### Computed band gap and mean nearest-neighbour distance for a set of crystals that contain oxygen

Below we give the band gap and mean nearest-neighbour distance for 9 crystals that contain oxygen, as calculated with AM05 in Quantum ESPRESSO.

| crystal | band gap (eV) | mean nearest-neighbour distance (Å) |
|---|---|---|
| HgO (rock salt) | 0.00 | 2.427 |
| WO2 (P4_2/mnm) | 0.00 | 1.965 |
| AgNbO3 (P4mm) | 1.43 | 2.062 |
| BaTiO3 (cubic perovskite) | 1.79 | 2.158 |
| ScZnInO4 (R3m) | 1.83 | 2.030 |
| SnO2 (P6_222) | 1.95 | 1.937 |
| TiO2 (P6_222) | 3.42 | 1.810 |
| SiO2 (rutile) | 5.33 | 1.766 |
| Al2O3 (R-3c) | 6.06 | 1.864 |

A larger mean nearest-neighbour distance mostly goes with a smaller band gap in this set. BaTiO3 and WO2 illustrate a departure: the mean nearest-neighbour distance is 2.158 Å for BaTiO3 and 1.965 Å for WO2, but the band gap of BaTiO3 (1.79 eV) is larger than that of WO2 (0.00 eV).